**Calculated maximum shift of a host atom and defect formation energy for point defects in crystals that contain niobium**

Below you will find 13 point defects in crystals that contain niobium. Their maximum shift of a host atom and defect formation energy were calculated with PET-OMat-S, and UPET was the program used.

| crystal | crystal structure | defect | max. shift of a host atom (Å) | defect formation energy (eV) |
|---|---|---|---|---|
| TaNb3Al4O16 | Immm | Al vacancy (site 2 of 2), cell of 23 atoms | 0.36 | 11.54 |
| NbFeSb | half-Heusler | Sb-on-Fe antisite, cell of 24 atoms | 0.29 | 7.13 |
| Nb3Al | Pm-3n | Al vacancy, cell of 31 atoms | 0.03 | 3.58 |
| Ta2Nb2AsP3 | Cm | Ta vacancy (next to 6 P), cell of 23 atoms | 0.05 | 3.45 |
| TiNbMo2 | C2/m | Mo vacancy, cell of 31 atoms | 0.09 | 3.04 |
| Nb5C2N3 | Cm | C interstitial, cell of 31 atoms | 0.21 | 2.95 |
| TiNbSi4 | Amm2 | Si vacancy (site 3 of 4), cell of 29 atoms | 0.14 | 0.96 |
| NbSi3C4 | R3m | C vacancy (site 2 of 4), cell of 31 atoms | 0.13 | 0.58 |
| NbCuPd6 | P4/mmm | Pd-on-Cu antisite, cell of 32 atoms | 0.02 | 0.20 |
| TaNbVN3 | Amm2 | V-on-Ta antisite, cell of 30 atoms | 0.04 | 0.05 |
| TaNb3C4 | P-6m2 | Ta-on-Nb antisite (site 2 of 2), cell of 32 atoms | 0.03 | −0.15 |
| Zr3NbC2N2 | R-3m | Zr-on-Nb antisite, cell of 32 atoms | 0.03 | −0.74 |
| Hf2Ta3Nb3C8 | Cm | Hf-on-Nb antisite (site 1 of 3), cell of 32 atoms | 0.02 | −1.08 |

Next, compare defect formation energy and maximum shift of a host atom. In this table, a higher defect formation energy usually goes along with a larger maximum shift of a host atom. Looking closely, the Al vacancy in Nb3Al and the C vacancy in NbSi3C4 do not fit the pattern. The defect formation energy is 3.58 eV for the Al vacancy in Nb3Al and 0.58 eV for the C vacancy in NbSi3C4, while the maximum shift of a host atom is 0.03 Å for the Al vacancy in Nb3Al and 0.13 Å for the C vacancy in NbSi3C4, so the maximum shift of a host atom of the Al vacancy in Nb3Al is smaller.

Looking down the column, the Al vacancy in TaNb3Al4O16 has the highest defect formation energy in the table (11.54 eV), while the Hf-on-Nb antisite in Hf2Ta3Nb3C8 has the lowest (−1.08 eV). Here is another way to group the data. Taking only the 5 crystals that contain carbon, the mean defect formation energy is 0.31 eV. All the others give 3.74 eV. A note on the defects: they are neutral, and their energies are for atoms exchanged with the pure elements.